For 8 carbon interstitials, the defect formation energy and maximum gap near the Fermi level were calculated with PBEsol, using GPAW 26.7.0. The values are given in the table below.

```
crystal  crystal structure                                                                       defect  defect formation energy (eV)  max. gap near the Fermi level (eV)
TiO2              P4_2/mnm                                             C interstitial, cell of 25 atoms                         4.935                                1.60
C                  diamond                                             C interstitial, cell of 33 atoms                        11.527                                0.90
GeSiC2                 R3m                                             C interstitial, cell of 29 atoms                         5.777                                0.90
SiC5                  P3m1  C interstitial, +0.75% biaxial strain in the (0001) plane, cell of 55 atoms                         4.591                                0.76
TiSi4C5                R3m                                             C interstitial, cell of 41 atoms                         1.481                                0.60
SiC               wurtzite                                             C interstitial, cell of 37 atoms                         6.708                                0.52
TiSiC2                 R3m                                             C interstitial, cell of 29 atoms                         1.517                                0.47
Si5SnC6                 Cm                                             C interstitial, cell of 25 atoms                         5.585                                0.32
```

The maximum gap near the Fermi level and the defect formation energy do not appear to be related in any clear way here. The C interstitial in TiO2 is found to have the largest maximum gap near the Fermi level in the table (1.60 eV), while the C interstitial in Si5SnC6 has the smallest (0.32 eV).

Only neutral defects were considered, and the pure elements were taken as the source and sink of the exchanged atoms.